## Outward shift of the neighbours and maximum shift of a host atom calculated for point defects in crystals that contain oxygen

The table below lists the outward shift of the neighbours and maximum shift of a host atom of 16 point defects in crystals that contain oxygen, all calculated with SevenNet-l3i5+D3(BJ) in SevenNet.

```
crystal     crystal structure                                               defect  mean outward shift of neighbours (Å)  max. shift of a host atom (Å)
NaNO2                    Imm2                          N vacancy, cell of 31 atoms                                -0.587                          0.986
Li3TaO4                Pmn2_1                         Ta vacancy, cell of 31 atoms                                -0.516                          1.631
ZrHf3O8                 I-42m  O vacancy (next to 1 Hf and 1 Zr), cell of 23 atoms                                -0.089                          0.110
SnPbO2                 P4/nmm                  Sn-on-Pb antisite, cell of 32 atoms                                -0.077                          0.081
V2O5                     Pmmn                          V vacancy, cell of 27 atoms                                -0.053                          0.868
ZrHfO4                  P-4m2           O vacancy (next to 2 Hf), cell of 23 atoms                                -0.051                          0.094
MgZnO2                  P-4m2                  Mg-on-Zn antisite, cell of 32 atoms                                -0.021                          0.023
Mg2TiSiO6                  Cm           Mg vacancy (6-fold site), cell of 29 atoms                                 0.042                          0.184
ZrO2                 P4_2/nmc                         Zr vacancy, cell of 47 atoms                                 0.053                          0.216
TiO2                 P4_2/mnm                         Ti vacancy, cell of 23 atoms                                 0.098                          0.209
GeSnO4                   P2/c                         Ge vacancy, cell of 23 atoms                                 0.126                          0.276
HfSnO4                   Cmmm                         Hf vacancy, cell of 23 atoms                                 0.126                          0.145
Th2CeO6                  Immm  O vacancy (next to 2 Ce and 2 Th), cell of 35 atoms                                 0.150                          0.237
Li2NbCo3O8               R-3m                         Co vacancy, cell of 27 atoms                                 0.151                          0.248
ZnBe2CdO4                  Pm           Be vacancy (site 1 of 2), cell of 31 atoms                                 0.183                          0.301
LaYAl2O6                  R32                          Y vacancy, cell of 39 atoms                                 0.224                          0.224
```

The outward shift of the neighbours did not follow the maximum shift of a host atom in any clear way across these crystals.